# Calculated density of states near the Fermi level, maximum atomic spin moment and defect formation energy for point defects in crystals that contain tellurium

Below are density of states near the Fermi level, maximum atomic spin moment and defect formation energy of 10 point defects in crystals that contain tellurium. All values come from PBE+D3(BJ) calculations in VASP.

| crystal | crystal structure | defect | DOS within 0.4 eV of the Fermi level (states/eV per atom) | max. spin moment of an atom (μB) | defect formation energy (eV) |
|---|---|---|---|---|---|
| VGaTe4 | P2/m | V vacancy, cell of 23 atoms | 0.674 | 1.4 | 2.1 |
| VTeSe | P-6m2 | Te-on-Se antisite, cell of 24 atoms | 0.641 | 0.9 | 0.6 |
| VMoTe3S | P3m1 | Mo vacancy, cell of 23 atoms | 0.595 | 0.6 | 2.9 |
| V2TeS3 | P3m1 | S-on-Te antisite, cell of 24 atoms | 0.568 | 0.8 | -1.3 |
| V2Te3Se | P3m1 | Se-on-Te antisite (site 2 of 3), cell of 24 atoms | 0.561 | 0.8 | -0.6 |
| V2TeSeS2 | P3m1 | V vacancy (next to 6 S), cell of 35 atoms | 0.540 | 0.8 | 4.7 |
| V2W2Te3S5 | Cm | S vacancy (site 2 of 5), cell of 23 atoms | 0.519 | 0.5 | 3.6 |
| TiWTe2S2 | P-6m2 | Ti-on-Te antisite, cell of 24 atoms | 0.510 | 0.5 | 1.0 |
| TiMoTeS3 | P3m1 | Te-on-Mo antisite, cell of 24 atoms | 0.487 | 0.1 | 4.2 |
| VMoTe2S2 | P3m1 | V vacancy, cell of 23 atoms | 0.343 | 0.1 | 2.9 |

Where the maximum atomic spin moment is larger, the density of states near the Fermi level is mostly higher as well. The trend does not hold for the Se-on-Te antisite in V2Te3Se and the Mo vacancy in VMoTe3S. With 0.8 μB against 0.6 μB, the maximum atomic spin moment of the Se-on-Te antisite in V2Te3Se is larger, while its density of states near the Fermi level, 0.561 states/eV per atom against 0.595 states/eV per atom, is lower. Of the crystals listed, 3 contain molybdenum. Their mean maximum atomic spin moment is 0.3 μB, compared with 0.8 μB for the others. Only neutral defects are considered. Atoms are exchanged with the pure elements.